Calculations with LDA (VWN) in FLEUR provided the density of states near the Fermi level and Fermi velocity of 10 crystals that contain nickel, which are summarized in the table below. The geometries were taken from an earlier relaxation with PBEsol. Unlike the other columns, the mean atomic mass is taken from the formula and not from the calculations.

| crystal | structure | mean atomic mass (u) | DOS within 0.2 eV of the Fermi level (states/eV per atom) | mean Fermi velocity (×10⁵ m/s) |
|---|---|---|---|---|
| CoNiSi | half-Heusler | 49 | 1.55 | 1.99 |
| AlNiCu | P3m1 | 50 | 0.52 | 5.01 |
| NbAl2Ni | I-4m2 | 51 | 0.84 | 2.91 |
| FeCoNi2 | R-3m | 58 | 1.13 | 2.92 |
| CoNi2Cu | F-43m | 60 | 1.15 | 1.76 |
| TiCoNiRu | F-43m | 67 | 0.97 | 1.54 |
| NiCuSn2 | P-3m1 | 90 | 0.38 | 8.69 |
| Mn2NiPt | Pmmm | 91 | 0.74 | 3.47 |
| NiReBi | half-Heusler | 151 | 1.93 | 1.61 |
| NiHg3 | Cu3Au type | 165 | 0.51 | 6.89 |

There is a general tendency for the density of states near the Fermi level to be lower in crystals whose Fermi velocity is higher. Against this trend, CoNiSi has a higher Fermi velocity than TiCoNiRu (1.99 ×10⁵ m/s versus 1.54 ×10⁵ m/s), and still the density of states near the Fermi level of CoNiSi is higher: 1.55 states/eV per atom against 0.97 states/eV per atom.

Among these crystals, NiCuSn2 has the highest Fermi velocity (8.69 ×10⁵ m/s), while TiCoNiRu has the lowest (1.54 ×10⁵ m/s). Crystals that contain cobalt, of which there are 4, show a mean Fermi velocity of 2.05 ×10⁵ m/s, while the other crystals average 4.76 ×10⁵ m/s.